Computed density, mean nearest-neighbour distance and maximum atomic spin moment across crystals that contain iron

Here are calculated values for 16 crystals that contain iron, covering density, mean nearest-neighbour distance and maximum atomic spin moment, obtained with PBE using VASP.

| crystal | structure | density (g/cm³) | mean nearest-neighbour distance (Å) | max. spin moment of an atom (μB) |
|---|---|---|---|---|
| GdFePt | Imma | 12.61 | 2.7529 | 6.65 |
| MnFeAs2O6 | Cm | 4.43 | 1.8608 | 3.85 |
| FeNiO2 | P4/mmm | 6.23 | 2.1059 | 3.75 |
| NaFe4BiO8 | R3m | 5.85 | 1.9867 | 3.68 |
| TaFePb2O6 | Pmm2 | 9.30 | 2.0612 | 3.63 |
| FePd3 | Pmmn | 10.61 | 2.7258 | 3.25 |
| FeNi6Pt | Fm-3m | 10.69 | 2.5487 | 3.02 |
| Fe3Co2Ni | P-3m1 | 8.28 | 2.4537 | 2.76 |
| Fe9Pt2Ge | Cmmm | 10.55 | 2.5761 | 2.65 |
| FeNi | C2/m | 8.38 | 2.4609 | 2.64 |
| MnFe2Co | P4/mmm | 8.26 | 2.4497 | 2.41 |
| FeAgSO | R3m | 6.52 | 2.2459 | 2.35 |
| FeRu | R-3m | 10.22 | 2.6053 | 2.11 |
| GaFeNi2N | P4/mmm | 7.83 | 2.0523 | 2.00 |
| Fe3BiO8 | R-3m | 5.58 | 1.9279 | 1.55 |
| FeNi2PO6 | R3 | 5.46 | 1.8075 | 1.48 |

Looking at the maximum atomic spin moment, the extremes are GdFePt at 6.65 μB and FeNi2PO6 at 1.48 μB. Comparing the maximum atomic spin moment with the density row by row, no consistent pattern shows up. For NaFe4BiO8 and TaFePb2O6 the maximum atomic spin moment is practically the same (3.68 μB and 3.63 μB), whereas the density comes out at 5.85 g/cm³ and 9.30 g/cm³ respectively.